### Crystals that contain germanium and their calculated formation energy and minimum direct gap

For this numerical experiment the formation energy and minimum direct gap of 16 crystals that contain germanium were calculated with PBEsol, using Quantum ESPRESSO, and the results are collected in the following table. The mean atomic mass is included for comparison. It follows from the formula and is not an outcome of the calculations.

```json
[
  {"crystal": "Si2GeC3", "structure": "P6_3mc", "formation energy (eV/atom)": -0.054, "mean atomic mass (u)": 27.47, "minimum direct gap (eV)": 3.1},
  {"crystal": "Hf2GeSnO8", "structure": "C2/m", "formation energy (eV/atom)": -2.422, "mean atomic mass (u)": 56.36, "minimum direct gap (eV)": 2.1},
  {"crystal": "NbGe2SbO6", "structure": "Amm2", "formation energy (eV/atom)": -1.560, "mean atomic mass (u)": 45.59, "minimum direct gap (eV)": 1.8},
  {"crystal": "Ge3PbS4", "structure": "Cm", "formation energy (eV/atom)": -0.351, "mean atomic mass (u)": 69.17, "minimum direct gap (eV)": 1.1},
  {"crystal": "Cs3LiGe4", "structure": "Pnma", "formation energy (eV/atom)": -0.287, "mean atomic mass (u)": 87.02, "minimum direct gap (eV)": 1.1},
  {"crystal": "Ge4Sn3Te3Se4", "structure": "R3m", "formation energy (eV/atom)": -0.250, "mean atomic mass (u)": 96.10, "minimum direct gap (eV)": 0.2},
  {"crystal": "Si2GeSnO8", "structure": "I-4m2", "formation energy (eV/atom)": -2.019, "mean atomic mass (u)": 31.29, "minimum direct gap (eV)": 1.7},
  {"crystal": "Al2GeO5", "structure": "Pnma", "formation energy (eV/atom)": -2.558, "mean atomic mass (u)": 25.82, "minimum direct gap (eV)": 3.8},
  {"crystal": "SiGe3", "structure": "Cm", "formation energy (eV/atom)": 0.008, "mean atomic mass (u)": 61.49, "minimum direct gap (eV)": 0.4},
  {"crystal": "CdGeN2", "structure": "I-42d", "formation energy (eV/atom)": -0.086, "mean atomic mass (u)": 53.26, "minimum direct gap (eV)": 0.8},
  {"crystal": "Y3Ge6N11", "structure": "P4bm", "formation energy (eV/atom)": -0.651, "mean atomic mass (u)": 42.83, "minimum direct gap (eV)": 2.9},
  {"crystal": "TiSiGe2O8", "structure": "Cmmm", "formation energy (eV/atom)": -2.319, "mean atomic mass (u)": 29.10, "minimum direct gap (eV)": 1.8},
  {"crystal": "Hf2TiGeO8", "structure": "P-4m2", "formation energy (eV/atom)": -2.856, "mean atomic mass (u)": 50.46, "minimum direct gap (eV)": 1.4},
  {"crystal": "Rb2Ge2Br3Cl3", "structure": "P-4m2", "formation energy (eV/atom)": -1.285, "mean atomic mass (u)": 66.23, "minimum direct gap (eV)": 0.4},
  {"crystal": "MgGeSnS3", "structure": "P3m1", "formation energy (eV/atom)": -0.695, "mean atomic mass (u)": 51.97, "minimum direct gap (eV)": 0.3},
  {"crystal": "LiTaGeO5", "structure": "C2/c", "formation energy (eV/atom)": -2.380, "mean atomic mass (u)": 42.56, "minimum direct gap (eV)": 3.8}
]
```

Averaged over the 7 crystals that contain oxygen, the minimum direct gap comes to 2.3 eV, compared with 1.1 eV for the others. Crystals with a higher mean atomic mass tend to have a smaller minimum direct gap, although the trend is not strict. Not all crystals follow the trend, as Ge3PbS4 and MgGeSnS3 show. The mean atomic mass is higher for Ge3PbS4 (69.17 u versus 51.97 u), but the minimum direct gap of Ge3PbS4, 1.1 eV, is larger than that of MgGeSnS3, 0.3 eV.